For 6 crystals that contain tin, I calculated minimum optical phonon frequency, estimated Vickers hardness, Poisson's ratio and elastic constant C11 with PBEsol in GPAW 26.7.0, and the table collects them.

| crystal | structure | min. optical phonon at Γ (cm⁻¹) | estimated Vickers hardness (GPa) | Poisson's ratio | C11 (GPa) |
|---|---|---|---|---|---|
| SnC | wurtzite | 98 | 14 | 0.229 | 270.8 |
| Si11Sn | P-4m2 | 62 | 8 | 0.238 | 170.7 |
| Si7Sn | I-42m | 102 | 8 | 0.238 | 140.0 |
| Si4Ge5Sn | I-4 | 93 | 8 | 0.225 | 133.7 |
| Ge7Sn | P-43m | 59 | 6 | 0.235 | 103.6 |
| SiGe4Sn | P3m1 | 45 | 6 | 0.245 | 121.7 |

Crystals with a higher minimum optical phonon frequency mostly have a higher estimated Vickers hardness as well, though not in every case. Si7Sn goes against this: its minimum optical phonon frequency is higher than that of SnC (102 cm⁻¹ against 98 cm⁻¹), yet its estimated Vickers hardness is lower, 8 GPa against 14 GPa. Splitting the table, the 3 crystals that contain germanium average 66 cm⁻¹ in minimum optical phonon frequency, and the others 87 cm⁻¹. Si7Sn has the highest minimum optical phonon frequency here (102 cm⁻¹), and SiGe4Sn the lowest (45 cm⁻¹).